Calculated lattice parameter c and density of crystals of space group Cm that contain tellurium

The table below lists the lattice parameter c and density of 6 crystals of space group Cm that contain tellurium, all calculated with CHGNet 0.3.0 in the chgnet package.

```
crystal      c (Å)  density (g/cm³)
Mg3ZnCd2Te6   7.95             4.60
Zn5Te4Se     10.60             5.35
Ge2TeSe       7.26             5.61
Cd5HgTe3Se3   7.89             5.77
Ge2Sb2Te5     9.58             6.05
Ge2BiSbTe5    9.68             6.35
```

The largest lattice parameter c in the table belongs to Zn5Te4Se, at 10.60 Å, and the smallest to Ge2TeSe, at 7.26 Å. In this table there is no clear relation between the lattice parameter c and the density. Compare Mg3ZnCd2Te6 and Cd5HgTe3Se3: their lattice parameters c are almost equal, at 7.95 Å and 7.89 Å, whereas their densities differ markedly, at 4.60 g/cm³ and 5.77 g/cm³.